The table below lists the band gap and electron affinity of 13 films that contain oxygen. All values were calculated with SCAN in VASP 6.6.1. The crystal structures themselves come from an earlier relaxation with LDA, a separate method.

| crystal | crystal structure | film | band gap (eV) | electron affinity (eV) |
|---|---|---|---|---|
| ScInO3(11-20) | R3c | 5.4 Å | 2.7 | 3.511 |
| HfGeO4(100) | Cmmm | 12.9 Å | 1.8 | 6.511 |
| ZrO2(100) | P4_2/nmc | 10.7 Å | 3.9 | 1.961 |
| TiSiO4(010) | Cmmm | 15.6 Å | 1.3 | 6.586 |
| TaNO(001) | P2_1/c | 5.1 Å | 2.2 | 4.912 |
| MgCd3O4(110) | – | 14 Å, Mg at the surface | 0.7 | 4.664 |
| Ag2O(111) | – | 8 Å, O at the surface | 0.8 | 4.357 |
| CdO(110) | – | 14 Å, Cd at the surface | 0.5 | 5.459 |
| Ta2O5(110) | Cmmm | 11.0 Å | 2.8 | 3.971 |
| Ag6SeO2(111) | – | 8 Å, Se at the surface | 1.2 | 4.189 |
| AlGaO3(100) | C2/m | 11.5 Å | 3.9 | 3.151 |
| SnSiO4(010) | Cmmm | 12.8 Å | 2.1 | 5.451 |
| YClO(101) | P4/nmm | 9.9 Å | 4.8 | 1.782 |

The electron affinity and the band gap tend to move in opposite directions: where the electron affinity is larger, the band gap is mostly smaller. Here is one case that does not fit: the electron affinity is 6.511 eV for HfGeO4(100) and 4.664 eV for MgCd3O4(110), while the band gap is 1.8 eV for HfGeO4(100) and 0.7 eV for MgCd3O4(110), so HfGeO4(100) has the larger band gap of the two.

Likewise, TaNO(001) has a larger electron affinity than Ag6SeO2(111) (4.912 eV and 4.189 eV), and still its band gap (2.2 eV) is larger than that of Ag6SeO2(111) (1.2 eV). The largest electron affinity belongs to TiSiO4(010) (6.586 eV), and the smallest to YClO(101) (1.782 eV).